## Screening of crystals of space group Pnma: band gap, formation energy and volume per atom

The table below lists the band gap, formation energy and volume per atom of 9 crystals of space group Pnma, calculated with r2SCAN+rVV10 in the unnamed plane-wave code.

| crystal | band gap (eV) | formation energy (eV/atom) | volume per atom (Å³) |
|---|---|---|---|
| NiSi | 0.0 | −0.489 | 11.8 |
| NiSn | 0.0 | −0.176 | 16.5 |
| Sb2Se3 | 1.1 | −0.289 | 27.8 |
| Ga2Se3 | 1.5 | −0.590 | 25.9 |
| SnTeO4 | 2.0 | −1.001 | 16.8 |
| Se2C | 2.2 | 0.678 | 28.6 |
| SnSeO4 | 3.3 | −0.973 | 15.2 |
| SnSO4 | 4.5 | −1.536 | 13.8 |
| BaF2 | 7.7 | −4.217 | 17.5 |

In the majority of cases, the crystals of larger band gap are those of lower formation energy. One departure from the trend concerns Se2C and NiSi. With 2.2 eV against 0.0 eV, Se2C has the larger band gap, but its formation energy (0.678 eV/atom) is higher than that of NiSi (−0.489 eV/atom). Se2C shows the highest formation energy in the set, 0.678 eV/atom, while the lowest formation energy, −4.217 eV/atom, is found for BaF2.